### Crystals of space group Pm that contain sulfur: lattice parameter b and mean nearest-neighbour distance

The table below lists the lattice parameter b and mean nearest-neighbour distance of 14 crystals of space group Pm that contain sulfur, as calculated with PBE+D3(BJ) in VASP. The mean atomic mass is included for reference. It is derived from the formula, not from the calculations.

```
crystal,mean atomic mass (u),b (Å),mean nearest-neighbour distance (Å)
Sn4Te5SeS2,104.66,4.050,2.8344
Al4In4Se5S3,66.14,3.808,2.4595
GaIn3S4,67.80,3.798,2.4552
Sn4TeSeS6,72.81,3.703,2.6246
Hf4Te2Se3S3,108.52,3.698,2.6108
HfSnTeS3,86.83,3.615,2.6046
TiSnSeS3,56.95,3.542,2.4912
Ta2ReMoTe4S4,106.89,3.375,2.5152
Ta2Mo2Se3S5,79.25,3.281,2.4540
Nb2W2TeSe2S5,83.28,3.231,2.4769
WMo3Se5S3,80.23,3.231,2.4529
WMo3Se4S4,76.32,3.213,2.4421
W3MoSe3S5,87.06,3.199,2.4364
ReMo3Se4S4,76.52,3.193,2.4395
```

The mean nearest-neighbour distance ranges from 2.4364 Å for W3MoSe3S5 to 2.8344 Å for Sn4Te5SeS2. In general, a larger mean nearest-neighbour distance goes together with a larger lattice parameter b. Not every pair follows this pattern. For HfSnTeS3 the mean nearest-neighbour distance is 2.6046 Å and for Al4In4Se5S3 it is 2.4595 Å, so HfSnTeS3 has the larger mean nearest-neighbour distance, yet the lattice parameter b of HfSnTeS3, 3.615 Å, is smaller than the 3.808 Å of Al4In4Se5S3.